Distance to the site's neighbours, change in volume per atom and density of states near the Fermi level of point defects in crystals that contain nitrogen

This table holds distance to the site's neighbours, change in volume per atom and density of states near the Fermi level for 15 point defects in crystals that contain nitrogen, all calculated in VASP at the r2SCAN level.

```
crystal	crystal structure	defect	mean distance to neighbours (Å)	change in volume (%)	DOS within 0.4 eV of the Fermi level (states/eV per atom)
WN	P6_3mc	V-doped, cell of 32 atoms	2.1451	-0.84	0.4
TiNbMo2N4	P2/m	25% W	2.1758	0.05	0.3
ScN	rock salt	6.25% Zr	2.2383	0.22	0.1
TiN	rock salt	C-doped, cell of 32 atoms	2.1027	0.36	0.4
Hf2Ti5N7	C2/m	14.3% C	2.1456	0.91	0.4
Ti5NbN6	P-3m1	16.7% C	2.1448	1.12	0.4
ZrTi2CN2	I4mm	B-doped, cell of 30 atoms	2.2497	1.36	0.3
TiMoN2	P-6m2	25% Nb	2.2012	1.38	0.2
ZrTiN2	Cmmm	12.5% Sn	2.1985	1.93	0.4
W4MoN5	Amm2	25% Zr	2.2790	3.28	0.4
Nb3Mo3C5N	P31m	16.7% Bi	2.5330	3.44	0.5
InN	rock salt	S-doped, cell of 32 atoms	2.5307	4.52	0.1
ZrHfTiN3	P3m1	8.33% P	2.4241	4.63	0.4
Hf3Ti2MoN6	Pm	8.33% Cl	2.5104	4.89	0.3
Hf3CN2	P-3m1	16.7% Pb	2.8679	11.98	0.2
```

The largest distance to the site's neighbours in the table belongs to Hf3CN2 with 16.7% Pb (2.8679 Å), the smallest to C-doped TiN (2.1027 Å). The table shows a tendency for change in volume per atom to follow distance to the site's neighbours. Crystals with a larger distance to the site's neighbours mostly have a larger change in volume per atom. Compare TiNbMo2N4 with 25% W and Ti5NbN6 with 16.7% C: distance to the site's neighbours is 2.1758 Å and 2.1448 Å, change in volume per atom is 0.05 % and 1.12 %. So TiNbMo2N4 with 25% W has the larger distance to the site's neighbours but the smaller change in volume per atom. A further case runs against the trend. C-doped TiN has a distance to the site's neighbours of 2.1027 Å and a change in volume per atom of 0.36 %, while V-doped WN has 2.1451 Å and −0.84 %, so V-doped WN has the larger distance to the site's neighbours of the two, yet its change in volume per atom is smaller. For the 3 crystals that contain carbon, the mean distance to the site's neighbours comes to 2.5502 Å. The other crystals give 2.2580 Å.